**Crystals that contain lutetium: band gap and density from calculation**

Each of the 10 crystals that contain lutetium in this table has its band gap and density from a WC calculation run in SIESTA.

| crystal | structure | band gap (eV) | density (g/cm³) |
|---|---|---|---|
| K2LiLuCl6 | R-3m | 4.98 | 3.0 |
| LuF3 | ReO3 type | 6.69 | 5.0 |
| Li2LuYF8 | I-4 | 7.56 | 5.0 |
| LiLuF4 | I4_1/a | 7.37 | 6.2 |
| LuF3 | P-3m1 | 6.90 | 6.9 |
| LuSiO | R-3m | 0.62 | 7.6 |
| LuInO3 | C2/m | 2.27 | 8.2 |
| Lu2In3Sn3 | Pmm2 | 0.00 | 9.0 |
| Lu2Ga3In3 | Pmm2 | 0.00 | 9.1 |
| LuH2 | fluorite | 0.00 | 9.7 |

The 4 crystals that contain fluorine have a mean band gap of 7.13 eV, against 1.31 eV for the rest. Sorting the table by band gap reveals a broad trend: crystals with a larger band gap mostly have a lower density. LiLuF4 and K2LiLuCl6 do not fit the pattern. The band gap of LiLuF4, 7.37 eV, is larger than that of K2LiLuCl6, 4.98 eV, but its density is higher: 6.2 g/cm³ versus 3.0 g/cm³.